Crystals that contain tin compared by effective hole mass, mean nearest-neighbour distance and formation energy

The table covers 10 crystals that contain tin. Each row gives effective hole mass, mean nearest-neighbour distance and formation energy as calculated with PBE, using SIESTA.

| crystal | structure | hole mass (mₑ) | mean nearest-neighbour distance (Å) | formation energy (eV/atom) |
|---|---|---|---|---|
| Si2GeSnO8 | P1 | 3.15 | 1.71 | -2.017 |
| MgSiGeSnN4 | P1 | 2.47 | 1.92 | -0.466 |
| HfSiSn2O8 | Cmmm | 1.93 | 1.94 | -2.219 |
| HfZn2SnO6 | Cm | 2.60 | 1.99 | -2.077 |
| ZrHfSnPb3O9 | Cm | 1.80 | 2.15 | -2.141 |
| Ba2TiSnO6 | P4/mmm | 1.41 | 2.19 | -2.682 |
| ZrSn3C4 | P-43m | 0.72 | 2.21 | 0.599 |
| SrZrSnPbO6 | P4/mmm | 1.52 | 2.24 | -2.412 |
| Si5Sn | Imm2 | 0.18 | 2.41 | 0.073 |
| CsSnI3 | P4/mbm | 0.10 | 3.35 | -1.220 |

- The mean nearest-neighbour distance ranges from 1.71 Å for Si2GeSnO8 up to 3.35 Å for CsSnI3.
- The effective hole mass and the mean nearest-neighbour distance mostly run against each other. A larger effective hole mass usually comes with a smaller mean nearest-neighbour distance.
- Compare HfZn2SnO6 with MgSiGeSnN4. The effective hole mass is 2.60 mₑ for HfZn2SnO6 and 2.47 mₑ for MgSiGeSnN4. The mean nearest-neighbour distance is 1.99 Å and 1.92 Å. So HfZn2SnO6 has the larger effective hole mass and yet the larger mean nearest-neighbour distance.